Band gap, Young's modulus and bulk modulus for a set of crystals with the cubic perovskite structure

For this part of the work we calculated the band gap, Young's modulus and bulk modulus of 13 crystals with the cubic perovskite structure, using r2SCAN+rVV10 as implemented in VASP 6.6.1, and the results are collected in the table below.

```
crystal  band gap (eV)  Young's modulus (GPa)  bulk modulus (GPa)
KNiF3              2.4                  118.5                92.8
KTaS3              0.0                  125.8                92.0
BaZrO3             3.7                  258.4               169.7
KTaO3              2.6                  338.1               214.5
KCdCl3             2.6                   41.0                38.5
RbCdCl3            2.5                   44.0                38.5
SrCrO3             0.0                  282.7               198.6
RbNbO3             1.9                  320.1               195.9
KCdF3              3.7                   65.8                70.4
KMgF3              8.4                  135.5                83.5
CsCdCl3            2.5                   47.7                38.9
KCoF3              0.0                   67.1                97.2
KNbO3              1.9                  315.7               200.1
```

- In most cases, the crystals whose bulk modulus is higher are also those whose Young's modulus is higher.
- The comparison between KCoF3 and KMgF3 runs the other way. Although the bulk modulus of KCoF3 is higher, at 97.2 GPa against 83.5 GPa, its Young's modulus is lower, at 67.1 GPa against 135.5 GPa.
- For the rest of the table the mean bulk modulus is 69.0 GPa, whereas for the 5 crystals that contain oxygen it is 195.8 GPa.